## Calculated effective electron mass and density of crystals that contain silicon

This exercise uses calculated data for 7 crystals that contain silicon. The table gives effective electron mass and density, obtained with PBE+U in VASP.

| crystal | structure | electron mass (mₑ) | density (g/cm³) |
|---|---|---|---|
| HfZn2SiO6 | R3 | 0.37 | 7.0 |
| Zn2SiSnO6 | R3 | 0.26 | 6.0 |
| TiSi2SnO8 | Pm | 0.88 | 4.9 |
| Mg2SiSnO6 | R3 | 0.37 | 4.7 |
| Mg2ZrSiO6 | R3 | 0.96 | 4.3 |
| Mg2SiGeO6 | R3 | 0.40 | 4.2 |
| Mg2TiSiO6 | R3 | 2.16 | 3.7 |

- A tendency appears when we sort by the density. As the density becomes higher, the effective electron mass mostly becomes smaller.
- An example against the trend is HfZn2SiO6 compared with Zn2SiSnO6. With 7.0 g/cm³ against 6.0 g/cm³, HfZn2SiO6 has the higher density. Its effective electron mass, however, is larger: 0.37 mₑ against 0.26 mₑ.
- Consider only the 4 crystals that contain magnesium. Their mean density comes to 4.2 g/cm³. The remaining crystals give a mean of 6.0 g/cm³.